### Crystals that contain sulfur: band gap and effective electron mass

We calculate the band gap and effective electron mass of 12 crystals that contain sulfur. We use r2SCAN+D3(BJ)-ATM and run the calculations in the unnamed plane-wave code. The table below shows the results. The crystal structures come from an earlier relaxation with r2SCAN. The formula fixes the mean atomic mass. The calculations do not produce it.

| crystal | structure | band gap (eV) | mean atomic mass (u) | electron mass (mₑ) |
|---|---|---|---|---|
| Mg4Se3S5 | P1 | 0.763 | 41.20 | 0.26 |
| LuNbS4 | I4_1/a | 0.898 | 66.02 | 0.86 |
| Zn4Cd2Te3S3 | Cm | 1.007 | 80.44 | 0.14 |
| GaCd2AgSe2S2 | Fmm2 | 1.183 | 78.06 | 0.13 |
| LaLuNb2S8 | I-4 | 1.225 | 63.01 | 1.35 |
| Ga2InAg3S6 | C2/m | 1.398 | 64.19 | 0.19 |
| GaCd2AgS4 | I-42m | 1.451 | 66.33 | 0.16 |
| BeAg2GeS4 | I-4 | 1.963 | 53.20 | 0.24 |
| Zn5Cd2S7 | R3m | 1.964 | 55.44 | 0.19 |
| BaCdSO | Cmcm | 2.207 | 74.45 | 0.26 |
| Ga2TeSeS | Cc | 2.255 | 75.62 | 0.41 |
| Na4SeSO8 | F222 | 4.638 | 23.64 | 0.64 |

In this table the band gap and the effective electron mass show no clear relation. At the top of the band gap scale stands Na4SeSO8, with 4.638 eV. At the bottom stands Mg4Se3S5, with 0.763 eV.